# Point defects in crystals that contain germanium: distance to the site's neighbours and change in volume per atom

This table covers 9 point defects in crystals that contain germanium. The columns give distance to the site's neighbours and change in volume per atom, calculated with PBEsol in SIESTA.

```
crystal,crystal structure,defect,mean distance to neighbours (Å),change in volume (%)
Ge3N4,I-43d,16.7% In,2.05,7.306
Ge5Sn7,Pmm2,10% As,2.66,0.740
SiGe5N8,Pm,"Ga-doped, cell of 28 atoms",1.88,0.858
Ga5GeSn2,P3m1,5% As,2.78,0.978
Si3Ge,C2,12.5% Sb,2.63,1.269
SiGe,P-3m1,"Ga-doped, −1.2% biaxial strain in the (0001) plane, cell of 32 atoms",2.38,0.503
Si2Ge3Sn,Cm,25% Al,2.51,1.502
SiGe7,P3m1,14.3% Ga,2.48,-0.010
SiGeSn2,P-4m2,12.5% Sb,2.86,1.960
```

The distance to the site's neighbours and the change in volume per atom show no clear relation in this table. The distance to the site's neighbours is largest for SiGeSn2 with 12.5% Sb (2.86 Å) and smallest for Ga-doped SiGe5N8 (1.88 Å). The crystals that contain tin number 4. Their distance to the site's neighbours is 2.70 Å on average, against 2.28 Å for the others.